### Bulk modulus and Young's modulus in a set of crystals that contain palladium

This brief collects calculated values of bulk modulus and Young's modulus for 19 crystals that contain palladium. All calculations were done with MACE-MPA-0 in MACE 0.3.16.

| crystal | bulk modulus (GPa) | Young's modulus (GPa) |
|---|---|---|
| NaGa6Pd (P4/mmm) | 49.8 | 43 |
| BaCoPdAs2 (I-4m2) | 54.4 | 62 |
| Pd4Te5S3 (R3) | 54.7 | 32 |
| AlCd2Pd (Pm) | 55.6 | 55 |
| MgPd (CsCl type) | 87.5 | 90 |
| NiAuPdSn (P3m1) | 89.9 | 44 |
| Pd3Rh3Bi5Sb (Cm) | 95.9 | 83 |
| Pd3PtSi2Ge2 (Cm) | 135.1 | 135 |
| NiCuPdSn (Pmn2_1) | 138.0 | 114 |
| PdPtSiGe (Cm) | 145.8 | 139 |
| Co2PdPtSiGe3 (Pm) | 148.8 | 161 |
| Co2PdIrSi8 (P2/m) | 171.9 | 116 |
| NiPdIr2Si3Ge (Pm) | 172.8 | 191 |
| Ni5Pd3B4 (Cm) | 186.2 | 166 |
| Fe4Co3Pd (P4/mmm) | 186.9 | 197 |
| CoNiPd (P3m1) | 188.1 | 227 |
| Fe4NiPd3B8 (Cm) | 192.2 | 174 |
| Ni12PdPt2 (C2/m) | 210.6 | 235 |
| Fe2NiPdB4 (Pm) | 232.2 | 249 |

As a rule, the Young's modulus is higher where the bulk modulus is higher, though the trend is not strict. One exception is NiAuPdSn. Its bulk modulus of 89.9 GPa is higher than the 54.4 GPa of BaCoPdAs2, but its Young's modulus, 44 GPa, is lower than that of BaCoPdAs2, 62 GPa. The same kind of exception appears for Co2PdIrSi8 and PdPtSiGe. Of the two, Co2PdIrSi8 has the higher bulk modulus, 171.9 GPa against 145.8 GPa, but its Young's modulus is lower: 116 GPa against 139 GPa for PdPtSiGe.